We calculated the formation energy, mean nearest-neighbour distance and density of 10 crystals of two elements with AM05, using Quantum ESPRESSO 7.5. The results are given in the table. The mean atomic mass is not a calculated result. It follows from the formula.

| crystal | structure | formation energy (eV/atom) | mean nearest-neighbour distance (Å) | density (g/cm³) | mean atomic mass (u) |
|---|---|---|---|---|---|
| SiGe | NiAs type | 0.264 | 2.5960 | 4.78 | 50.4 |
| TaNb2 | cubic Laves | 0.123 | 2.8293 | 11.24 | 122.3 |
| Si3Ge | P-4m2 | 0.009 | 2.3704 | 3.15 | 39.2 |
| FeCo | CsCl type | −0.032 | 2.4187 | 8.75 | 57.4 |
| Ta3Au | Pm-3n | −0.073 | 2.6635 | 17.74 | 185.0 |
| TaV2 | cubic Laves | −0.111 | 2.6348 | 10.74 | 94.3 |
| TaBe2 | cubic Laves | −0.192 | 2.4227 | 9.72 | 66.3 |
| ZnAu | CsCl type | −0.221 | 2.7033 | 14.32 | 131.2 |
| HgSe | zinc blende | −0.241 | 2.6636 | 7.98 | 139.8 |
| VC | rock salt | −0.528 | 2.0562 | 6.01 | 31.5 |

At 0.264 eV/atom, the formation energy of SiGe is the highest in the set. The formation energy of VC is the lowest, at −0.528 eV/atom. In this set, the formation energy does not follow the mean atomic mass in any clear way.